Crystals of space group P3m1 that contain nitrogen: calculated lattice parameter a and formation energy

The table below lists the calculated lattice parameter a and formation energy of 17 crystals of space group P3m1 that contain nitrogen. All values were obtained with PBE in Quantum ESPRESSO 7.5.

| crystal | a (Å) | formation energy (eV/atom) |
|---|---|---|
| TiV4CN4 | 2.79 | -0.99 |
| ZrTiMo4N6 | 2.90 | -0.74 |
| TaW5N6 | 2.95 | -0.17 |
| TaVN | 3.01 | -0.85 |
| AlMoN2 | 3.02 | -0.61 |
| Ti5NbC3N3 | 3.05 | -1.27 |
| ScAlGaN3 | 3.05 | -0.97 |
| HfTiVN3 | 3.08 | -1.45 |
| ZrTaCN | 3.14 | -1.07 |
| Hf2TiCN2 | 3.19 | -1.49 |
| ScGaInN3 | 3.20 | -0.49 |
| YScAlN3 | 3.21 | -1.47 |
| Al3InN4 | 3.23 | -0.93 |
| AlIn3N4 | 3.46 | -0.19 |
| La3Sc2InN6 | 3.51 | -1.10 |
| GaIn5N6 | 3.52 | 0.03 |
| YAlIn2N4 | 3.53 | -0.56 |

Of all the entries, YAlIn2N4 reaches the largest lattice parameter a, 3.53 Å, whereas TiV4CN4 shows the smallest, 2.79 Å. Within this table, the lattice parameter a and the formation energy show no clear relation to each other. Hf2TiCN2 and ScGaInN3 have nearly the same lattice parameter a (3.19 Å and 3.20 Å), but their formation energy differs clearly, at -1.49 eV/atom and -0.49 eV/atom. Of the entries, 6 crystals contain indium, and their mean lattice parameter a is 3.41 Å, whereas the remaining crystals average 3.04 Å.